We look at 19 point defects in crystals that contain aluminium. Their distance to the site's neighbours and change in volume per atom were calculated with BEEF-vdW. The code was VASP 6.6.1.

\begin{tabular}{lrrrr}
\hline
crystal & crystal structure & defect & mean distance to neighbours (Å) & change in volume (\%) \\
\hline
AlP & zinc blende & 12.5\% Br & 2.997 & 4.096 \\
MgAl2O4 & Cmcm & P-doped, cell of 70 atoms & 2.266 & 2.959 \\
Al3Cu2 & P-3m1 & Sn-doped, cell of 30 atoms & 2.665 & 2.940 \\
AlRu & CsCl type & 12.5\% As & 2.733 & 2.584 \\
AlNi & CsCl type & 6.25\% Hf & 2.585 & 2.449 \\
Al & fcc & Sb-doped, cell of 36 atoms & 2.957 & 2.218 \\
AlNi7 & Fm-3m & Cd-doped, cell of 32 atoms & 2.603 & 2.015 \\
Al2Pt & antifluorite & Cd-doped, cell of 24 atoms & 2.713 & 1.915 \\
MnAlCo2 & Heusler & Ir-doped, cell of 32 atoms & 2.542 & 1.481 \\
Al3Pt2 & P-3m1 & In-doped, cell of 45 atoms & 2.722 & 1.269 \\
Ti3AlC & Pm-3m & Zr-doped, cell of 40 atoms & 2.195 & 1.210 \\
AlCo2Si2 & P-3m1 & Ga-doped, cell of 45 atoms & 2.612 & 0.706 \\
AlRh & CsCl type & Pt-doped, cell of 32 atoms & 2.642 & 0.535 \\
AlN & zinc blende & 6.25\% Co & 1.969 & 0.524 \\
NbAlCo2 & Heusler & Ni-doped, cell of 32 atoms & 2.596 & 0.230 \\
AlCo & CsCl type & Zn-doped, cell of 32 atoms & 2.494 & 0.156 \\
AlPt2 & Pnma & 6.25\% Pd & 2.833 & -0.076 \\
TiTaAl2 & P4/mmm & Ga-doped, cell of 32 atoms & 2.853 & -0.117 \\
NbAl5Ni2 & I4/mmm & Fe-doped, cell of 32 atoms & 2.579 & -0.225 \\
\hline
\end{tabular}

Change in volume per atom does not tell us much about distance to the site's neighbours here. There is no clear pattern. AlP with 12.5% Br has the largest distance to the site's neighbours, at 2.997 Å. AlN with 6.25% Co has the smallest, at 1.969 Å.